The table lists 14 crystals of space group R3m. For each, it gives the Debye temperature, longitudinal speed of sound and elastic constant C13. The values were calculated with MACE-MPA-0 in MACE.

```json
[
  {"crystal": "Li4ZnGaAg2", "elastic Debye temperature (K)": 269.84, "longitudinal speed of sound (km/s)": 3.77, "C13 (GPa)": 17.0},
  {"crystal": "AlInBi2", "elastic Debye temperature (K)": 129.64, "longitudinal speed of sound (km/s)": 2.73, "C13 (GPa)": 24.8},
  {"crystal": "Zn2TeS", "elastic Debye temperature (K)": 237.62, "longitudinal speed of sound (km/s)": 3.97, "C13 (GPa)": 26.8},
  {"crystal": "Zn2TeSe", "elastic Debye temperature (K)": 228.35, "longitudinal speed of sound (km/s)": 3.86, "C13 (GPa)": 27.4},
  {"crystal": "ScCdSbS", "elastic Debye temperature (K)": 147.00, "longitudinal speed of sound (km/s)": 3.24, "C13 (GPa)": 27.8},
  {"crystal": "CuGeAsS", "elastic Debye temperature (K)": 280.97, "longitudinal speed of sound (km/s)": 4.44, "C13 (GPa)": 32.4},
  {"crystal": "YSc2Al2Sb5", "elastic Debye temperature (K)": 257.71, "longitudinal speed of sound (km/s)": 4.15, "C13 (GPa)": 43.8},
  {"crystal": "Cd4SnTeS4", "elastic Debye temperature (K)": 218.55, "longitudinal speed of sound (km/s)": 3.80, "C13 (GPa)": 44.5},
  {"crystal": "CaMgPt3O8", "elastic Debye temperature (K)": 320.70, "longitudinal speed of sound (km/s)": 4.69, "C13 (GPa)": 68.9},
  {"crystal": "Ti7VC4", "elastic Debye temperature (K)": 514.17, "longitudinal speed of sound (km/s)": 6.86, "C13 (GPa)": 70.4},
  {"crystal": "Mg2Zn5O7", "elastic Debye temperature (K)": 443.31, "longitudinal speed of sound (km/s)": 6.28, "C13 (GPa)": 79.8},
  {"crystal": "MgAlGa3CdO8", "elastic Debye temperature (K)": 523.30, "longitudinal speed of sound (km/s)": 6.78, "C13 (GPa)": 92.5},
  {"crystal": "ScAlGa2N4", "elastic Debye temperature (K)": 703.06, "longitudinal speed of sound (km/s)": 8.13, "C13 (GPa)": 96.1},
  {"crystal": "NbSiC2", "elastic Debye temperature (K)": 540.13, "longitudinal speed of sound (km/s)": 7.24, "C13 (GPa)": 112.5}
]
```

The elastic constant C13 ranged from 17.0 GPa for Li4ZnGaAg2 to 112.5 GPa for NbSiC2. We saw a tendency in the table. Where the elastic constant C13 was higher, the longitudinal speed of sound was mostly higher too. An exception appeared with ScCdSbS. Its elastic constant C13 of 27.8 GPa exceeded the 26.8 GPa of Zn2TeS. Its longitudinal speed of sound of 3.24 km/s was nonetheless lower than that of Zn2TeS, which was 3.97 km/s. The 3 crystals that contain magnesium had a mean elastic constant C13 of 80.4 GPa. The others averaged 47.6 GPa.